## Survey of transverse speed of sound and elastic constant C44 across crystals of space group I-4 that contain oxygen

The transverse speed of sound and elastic constant C44 tabulated here were calculated for 7 crystals of space group I-4 that contain oxygen. The calculations used MACE-MPA-0 and were run in MACE 0.3.16.

| crystal | transverse speed of sound (km/s) | C44 (GPa) |
|---|---|---|
| AlSbO4 | 1.99 | 10.67 |
| BeTeO4 | 2.29 | 28.47 |
| Ga2CdO4 | 2.37 | 39.53 |
| BeSeO4 | 3.06 | 34.58 |
| BeSO4 | 3.69 | 32.95 |
| LiAgB2O4 | 4.00 | 70.88 |
| BPO4 | 4.80 | 62.95 |

As a rule, though not without exceptions, the crystals with a higher elastic constant C44 are also those with a higher transverse speed of sound. Ga2CdO4 and BeSO4 illustrate an exception: the elastic constant C44 of Ga2CdO4 (39.53 GPa) is higher than that of BeSO4 (32.95 GPa), but the transverse speed of sound of Ga2CdO4 (2.37 km/s) is lower than that of BeSO4 (3.69 km/s). Moving down the group within the series BeSO4 3.69 km/s, BeSeO4 3.06 km/s, BeTeO4 2.29 km/s, the transverse speed of sound goes down each time.